The table below lists the surface energy and mean nearest-neighbour distance of 11 films with (100) faces that contain ruthenium, as calculated with PET-OMAD-S in UPET.

```
crystal        crystal structure    film  surface energy (J/m²)  mean nearest-neighbour distance (Å)
RuPb2(100)                rutile   6.7 Å                   0.89                                 2.67
Al4RuMo(100)                Cmmm   4.5 Å                   1.87                                 2.60
RuTe2(100)                  Pnnm  10.7 Å                   1.50                                 2.56
Rh4Ru3(100)                 C2/m   4.5 Å                   2.78                                 2.52
NbAl2Ru(100)               I-4m2   3.9 Å                   1.73                                 2.52
LaRuSi3(100)                I4mm   8.5 Å                   1.22                                 2.50
Al4CuRu(100)                I422   9.0 Å                   1.82                                 2.49
LuRu2Si2(100)             I4/mmm   8.3 Å                   2.32                                 2.47
RuTeSe(100)               Pmn2_1   9.8 Å                   1.17                                 2.44
Ru2SiGe(100)                P2_1   4.8 Å                   1.95                                 2.43
RuO2(100)                 rutile   8.9 Å                   1.71                                 1.91
```

The surface energy and the mean nearest-neighbour distance of these crystals do not appear to be related in any clear way. The largest mean nearest-neighbour distance in the table belongs to RuPb2(100) (2.67 Å). The smallest belongs to RuO2(100) (1.91 Å).